Calculations with PBE+D3(BJ), carried out in VASP, provide the maximum shift of a host atom, defect formation energy, outward shift of the neighbours and maximum gap near the Fermi level of the 9 point defects in crystals that contain selenium listed in the table below.

```
crystal       crystal structure                                               defect  max. shift of a host atom (Å)  defect formation energy (eV)  mean outward shift of neighbours (Å)  max. gap near the Fermi level (eV)
WSeS                       P3m1     Se-on-S antisite (site 3 of 4), cell of 36 atoms                            0.0                          0.53                                   0.0                                0.66
In2SeS                      R3m                   S-on-Se antisite, cell of 28 atoms                            0.0                         -0.25                                   0.0                                0.55
WMo3Te2Se3S3                 Pm  Te vacancy (next to 1 Mo and 2 W), cell of 23 atoms                            0.1                          2.33                                  -0.1                                0.46
Bi2Sb2Se3S3                 R3m           Se vacancy (site 2 of 3), cell of 29 atoms                            0.4                          1.81                                  -0.2                                0.44
In4TeSe2S                   R3m                         Te vacancy, cell of 31 atoms                            0.4                          1.49                                  -0.3                                0.28
Sb2TeSeS                    R3m    Se-on-Sb antisite (6-fold site), cell of 35 atoms                            0.1                          1.61                                  -0.1                                0.29
ZrHf2SeS5                  P3m1    Zr-on-Hf antisite (next to 6 S), cell of 36 atoms                            0.0                          0.10                                   0.0                                0.36
WMoSe2S2                   P3m1           Se vacancy (next to 3 W), cell of 23 atoms                            0.1                          2.95                                  -0.1                                0.41
Sn4Se3S5                     Cm     Se-on-S antisite (site 1 of 5), cell of 24 atoms                            0.0                          0.29                                   0.0                                0.57
```

The highest defect formation energy in the table belongs to the Se vacancy in WMoSe2S2, at 2.95 eV, while the lowest is that of the S-on-Se antisite in In2SeS, at -0.25 eV. On the whole, the defect formation energy is higher where the maximum shift of a host atom is larger. Compared with the Te vacancy in WMo3Te2Se3S3, the Te vacancy in In4TeSe2S has the larger maximum shift of a host atom (0.4 Å against 0.1 Å) and nevertheless the lower defect formation energy (1.49 eV against 2.33 eV), contrary to the tendency. The mean defect formation energy is 1.94 eV for the 3 crystals that contain tungsten and 0.84 eV for those that do not.

Energies are reported for neutral defects, the atoms being exchanged with the pure elements.